Listed are 6 crystals of space group I-42d that contain phosphorus with their density, lattice parameter a and formation energy, as calculated with MS1 in VASP. The mean atomic mass follows directly from the composition and is not a result of the calculations.

| crystal | density (g/cm³) | a (Å) | formation energy (eV/atom) | mean atomic mass (u) |
|---|---|---|---|---|
| MgGeP2 | 3.0 | 5.752 | -0.394 | 39.72 |
| CdSiP2 | 3.9 | 5.695 | -0.218 | 50.61 |
| SiSnP2 | 4.0 | 6.575 | 0.096 | 52.19 |
| CdSnP2 | 4.7 | 5.954 | -0.090 | 73.27 |
| SiPbP2 | 5.4 | 6.682 | 0.021 | 74.31 |
| GePbP2 | 5.9 | 6.754 | 0.152 | 85.44 |

Crystals with a larger lattice parameter a generally have a higher formation energy. The tendency does not hold for MgGeP2 and CdSiP2: the lattice parameter a of MgGeP2 is larger (5.752 Å against 5.695 Å), while its formation energy is lower (-0.394 eV/atom against -0.218 eV/atom). The highest formation energy, 0.152 eV/atom, belongs to GePbP2, the lowest, -0.394 eV/atom, to MgGeP2.